**Crystals that contain aluminium: calculated bulk modulus, shear modulus and band gap**

The bulk modulus, shear modulus and band gap shown in the table for 16 crystals that contain aluminium are not measured but computed, using PBEsol as implemented in GPAW 26.7.0. The column for mean atomic mass stands apart from the rest, because it is determined by the formula rather than obtained from the calculations.

| crystal | structure | bulk modulus (GPa) | mean atomic mass (u) | shear modulus (GPa) | band gap (eV) |
|---|---|---|---|---|---|
| AlInCu2Te4 | I-4 | 54.6 | 97.41 | 23.0 | 0.558 |
| AlInO3 | Cc | 89.4 | 37.96 | 39.4 | 2.319 |
| Al5As4P | Imm2 | 75.1 | 46.56 | 40.5 | 1.291 |
| Al3As2P | Imm2 | 77.0 | 43.63 | 41.3 | 1.317 |
| Al8As5P3 | Pm | 77.5 | 42.71 | 41.5 | 1.182 |
| ScAl | CsCl type | 82.6 | 35.97 | 44.7 | 0.000 |
| GaAlP2 | P-4m2 | 86.9 | 39.66 | 47.7 | 1.489 |
| AlPbS2F | P4/mmm | 93.9 | 63.46 | 59.6 | 0.189 |
| AlPd3 | Cu3Au type | 195.6 | 86.56 | 64.2 | 0.000 |
| AlFe2W | Heusler | 260.2 | 80.63 | 72.3 | 0.000 |
| NbAl5 | R-3c | 112.1 | 37.97 | 87.1 | 0.000 |
| Al3GaOs2 | C2 | 203.4 | 88.52 | 116.8 | 0.457 |
| YScAl2N4 | P2/m | 215.6 | 30.48 | 131.7 | 0.583 |
| ScAl3C3 | P6_3/mmc | 174.7 | 23.13 | 141.2 | 0.000 |
| AlCo2W | P4/mmm | 248.6 | 82.17 | 144.8 | 0.000 |
| Sc2AlN3 | Immm | 220.7 | 26.49 | 160.5 | 0.401 |

Sc2AlN3 stands out with a shear modulus of 160.5 GPa, the highest in the table, while the shear modulus of AlInCu2Te4, at 23.0 GPa, is the lowest. On the whole, the shear modulus and the bulk modulus rise together: where the shear modulus is higher, the bulk modulus is mostly higher too, with some exceptions. ScAl3C3 and AlFe2W run against this tendency. ScAl3C3 has the higher shear modulus (141.2 GPa against 72.3 GPa), while its bulk modulus of 174.7 GPa is lower than the 260.2 GPa of AlFe2W. The same reversal appears when Al8As5P3 is compared with AlInO3. The shear modulus of Al8As5P3, 41.5 GPa, is higher than that of AlInO3, 39.4 GPa, whereas the bulk modulus of Al8As5P3 is lower, at 77.5 GPa against 89.4 GPa. Averaged over the 4 crystals that contain scandium, the shear modulus comes to 119.5 GPa. The remaining crystals give a mean of 64.8 GPa.